# Calculated longitudinal speed of sound, effective hole mass and transverse speed of sound of crystals that contain chlorine

This entry collects calculated values of the longitudinal speed of sound, effective hole mass and transverse speed of sound for 10 crystals that contain chlorine. All calculations were carried out in GPAW at the PBEsol level.

<table>
<tr><th>crystal</th><th>longitudinal speed of sound (km/s)</th><th>hole mass (mₑ)</th><th>transverse speed of sound (km/s)</th></tr>
<tr><td>Na2HCl (R-3m)</td><td>4.773</td><td>2.0</td><td>2.74</td></tr>
<tr><td>CsSrCl3 (Cmcm)</td><td>2.992</td><td>1.6</td><td>1.54</td></tr>
<tr><td>NaCl (rock salt)</td><td>4.636</td><td>1.2</td><td>2.65</td></tr>
<tr><td>Li8I7Cl (Fm-3m)</td><td>3.200</td><td>0.6</td><td>1.82</td></tr>
<tr><td>Cs2CdPbCl6 (Fm-3m)</td><td>3.268</td><td>0.6</td><td>1.65</td></tr>
<tr><td>Cs2InAgBr2Cl4 (I4/mmm)</td><td>3.216</td><td>0.5</td><td>1.61</td></tr>
<tr><td>Tl2BrCl (P4/mmm)</td><td>2.397</td><td>0.3</td><td>1.22</td></tr>
<tr><td>CsSnI2Cl (Pmmm)</td><td>2.544</td><td>0.3</td><td>1.29</td></tr>
<tr><td>CsPbBrCl2 (P4/mmm)</td><td>2.904</td><td>0.2</td><td>1.48</td></tr>
<tr><td>CsPbBr2Cl (P4/mmm)</td><td>2.775</td><td>0.1</td><td>1.42</td></tr>
</table>

- The longitudinal speed of sound and the transverse speed of sound tend to increase together: where the longitudinal speed of sound is higher, the transverse speed of sound is mostly higher too.
- The tendency does not hold for Cs2CdPbCl6 and Li8I7Cl. With a longitudinal speed of sound of 3.268 km/s, Cs2CdPbCl6 exceeds Li8I7Cl (3.200 km/s) in this respect, but its transverse speed of sound of 1.65 km/s is lower than that of Li8I7Cl, which is 1.82 km/s.
- At the upper end of the transverse speed of sound values stands Na2HCl, with 2.74 km/s. At the lower end stands Tl2BrCl, with 1.22 km/s.